**Computed maximum gap near the Fermi level and change in volume per atom for point defects in crystals that contain germanium**

Below are maximum gap near the Fermi level and change in volume per atom for 14 point defects in crystals that contain germanium. All numbers come from our own PBEsol calculations in GPAW.

| crystal | crystal structure | defect | max. gap near the Fermi level (eV) | change in volume (%) |
|---|---|---|---|---|
| Rb2GeS3 | C2/m | 16.7% Br | 0.983 | 4.65 |
| ZnGeN2 | R-3m | In-doped, cell of 28 atoms | 0.574 | 3.35 |
| SiGe2 | I-4m2 | 5% Sb | 0.441 | 1.65 |
| Si9Ge5 | R3m | Bi-doped, cell of 42 atoms | 0.295 | 1.47 |
| Ge5SnN8 | R-3m | O-doped, cell of 28 atoms | 0.794 | 1.41 |
| TiGe3O8 | C2/m | 6.25% N | 0.773 | 0.79 |
| Ge3N4 | P6_3/m | 16.7% Al | 2.055 | 0.61 |
| Si3Ge2 | R3m | Ga-doped, cell of 30 atoms | 0.379 | 0.58 |
| GeSe2 | Fdd2 | Sb-doped, cell of 36 atoms | 0.499 | 0.57 |
| Si3Ge | R3m | 4.17% Ga, +1% biaxial strain in the (0001) plane | 0.338 | 0.48 |
| Si2Ge3Sn | Imm2 | Sb-doped, cell of 30 atoms | 0.201 | 0.31 |
| Si9Ge7 | Pm | P-doped, cell of 32 atoms | 0.239 | -0.47 |
| SiGe | Pmma | P-doped, cell of 32 atoms | 0.280 | -0.64 |
| GeTe | R3m | As-doped, +1.6% biaxial strain in the (0001) plane, cell of 32 atoms | 0.286 | -1.93 |

Rb2GeS3 with 16.7% Br has the largest change in volume per atom in the table, at 4.65 %, and As-doped GeTe the smallest, at -1.93 %. The table shows the maximum gap near the Fermi level mostly following the change in volume per atom: larger change in volume per atom, larger maximum gap near the Fermi level. Compare In-doped ZnGeN2 with Ge3N4 with 16.7% Al: the change in volume per atom of In-doped ZnGeN2 is larger (3.35 % against 0.61 %), and still its maximum gap near the Fermi level is smaller, at 0.574 eV against 2.055 eV.